We calculated the defect formation energy and maximum shift of a host atom of 12 nitrogen interstitials with MACE-MPA-0, using MACE 0.3.16, and the results are collected in the following table.

```
crystal  crystal structure                            defect  defect formation energy (eV)  max. shift of a host atom (Å)
MoN               P6_3/mmc  N interstitial, cell of 33 atoms                         4.529                          0.728
GaInN2                P3m1  N interstitial, cell of 37 atoms                         2.360                          0.583
CrMo3N4              P-3m1  N interstitial, cell of 33 atoms                         2.718                          0.423
W3MoB8                P3m1  N interstitial, cell of 49 atoms                         2.100                          0.321
HfTiC2                R-3m  N interstitial, cell of 29 atoms                         2.319                          0.261
Pt                     fcc  N interstitial, cell of 28 atoms                         2.267                          0.188
ZrNbC2                R-3m  N interstitial, cell of 29 atoms                         2.639                          0.185
RuAs2                 Pnnm  N interstitial, cell of 25 atoms                         2.093                          0.169
Mo2AlC            P6_3/mmc  N interstitial, cell of 33 atoms                        -1.364                          0.155
Al                     fcc  N interstitial, cell of 28 atoms                        -1.107                          0.126
IrMo               WC type  N interstitial, cell of 37 atoms                         1.130                          0.102
MnCoNi6             P4/mmm  N interstitial, cell of 33 atoms                         0.375                          0.085
```

In general, a higher defect formation energy is accompanied by a larger maximum shift of a host atom. One departure from the trend involves the N interstitial in ZrNbC2 and the N interstitial in W3MoB8: the N interstitial in ZrNbC2 has the higher defect formation energy of the two (2.639 eV versus 2.100 eV) but the smaller maximum shift of a host atom (0.185 Å versus 0.321 Å). The trend is also broken by the N interstitial in IrMo relative to the N interstitial in Mo2AlC: despite a higher defect formation energy (1.130 eV versus -1.364 eV), the N interstitial in IrMo shows a maximum shift of a host atom of 0.102 Å, which is smaller than the 0.155 Å of the N interstitial in Mo2AlC. The defect formation energy ranges from -1.364 eV for the N interstitial in Mo2AlC to 4.529 eV for the N interstitial in MoN. The defect formation energy of the N interstitial in GaInN2 (2.360 eV) is close to that of the N interstitial in HfTiC2 (2.319 eV), whereas the maximum shift of a host atom is clearly different, 0.583 Å against 0.261 Å. The mean defect formation energy is 3.202 eV for the 3 crystals that contain nitrogen and 1.161 eV for the rest of the set.

Each defect is taken to be neutral, and the energies refer to atoms added or removed by exchange with the pure elements.